This table covers 8 crystals of three elements. For each, it gives the elastic constant C12, elastic constant C11 and volume per atom, calculated with PET-OMat-S+D3(BJ) in UPET 0.3.1.

<table>
<tr><th>crystal</th><th>structure</th><th>C12 (GPa)</th><th>C11 (GPa)</th><th>volume per atom (Å³)</th></tr>
<tr><td>MgSnN2</td><td>R-3m</td><td>97.31</td><td>375.35</td><td>11.20</td></tr>
<tr><td>SnPbI6</td><td>R3</td><td>8.13</td><td>21.77</td><td>40.95</td></tr>
<tr><td>InB5N6</td><td>P-62m</td><td>244.59</td><td>730.30</td><td>9.87</td></tr>
<tr><td>K3HI2</td><td>P4/mmm</td><td>11.14</td><td>20.69</td><td>41.46</td></tr>
<tr><td>Zn2TeSe</td><td>R3m</td><td>36.76</td><td>90.41</td><td>25.42</td></tr>
<tr><td>Ba4Bi2O</td><td>I4/mmm</td><td>20.14</td><td>67.55</td><td>37.20</td></tr>
<tr><td>YScN2</td><td>P-4m2</td><td>81.54</td><td>192.99</td><td>16.07</td></tr>
<tr><td>Sn4SeS7</td><td>P3m1</td><td>36.07</td><td>125.81</td><td>23.06</td></tr>
</table>

For volume per atom, K3HI2 stands at the top with 41.46 Å³. InB5N6 stands at the bottom with 9.87 Å³. Ranking the crystals by volume per atom reverses their ranking by elastic constant C11. There is no exception. The mean volume per atom is 12.38 Å³ among the 3 crystals that contain nitrogen and 33.62 Å³ among the remaining ones.